The table below holds the Fermi velocity and density of states near the Fermi level of 9 crystals of two elements, obtained from LDA calculations performed in FLEUR MaX-R8.1. Prior relaxation of the structures used r2SCAN. The mean atomic mass is not a calculated result but follows from the chemical formula.

\begin{tabular}{lrrrr}
\hline
crystal & structure & mean Fermi velocity (×10⁵ m/s) & mean atomic mass (u) & DOS within 0.2 eV of the Fermi level (states/eV per atom) \\
\hline
NiSi2 & fluorite & 6.732 & 38.3 & 0.295 \\
ZrN & rock salt & 10.106 & 52.6 & 0.337 \\
NiSi & Pmmn & 5.894 & 43.4 & 0.275 \\
Zr2Au & I4/mmm & 4.198 & 126.5 & 0.551 \\
ZrAg & P4/nmm & 4.858 & 99.5 & 0.576 \\
PtRu & WC type & 3.571 & 148.1 & 1.390 \\
OsO3 & ReO3 type & 7.000 & 59.6 & 0.384 \\
Ni2Si & antifluorite & 4.396 & 48.5 & 0.687 \\
Mg2Cu & antifluorite & 9.615 & 37.4 & 0.457 \\
\hline
\end{tabular}

Crystals with a higher Fermi velocity tend to have a lower density of states near the Fermi level. The trend does not hold for Mg2Cu and NiSi. Although the Fermi velocity of Mg2Cu is higher (9.615 ×10⁵ m/s versus 5.894 ×10⁵ m/s), its density of states near the Fermi level, 0.457 states/eV per atom, is higher than that of NiSi, 0.275 states/eV per atom. The Fermi velocity spans from 3.571 ×10⁵ m/s for PtRu to 10.106 ×10⁵ m/s for ZrN.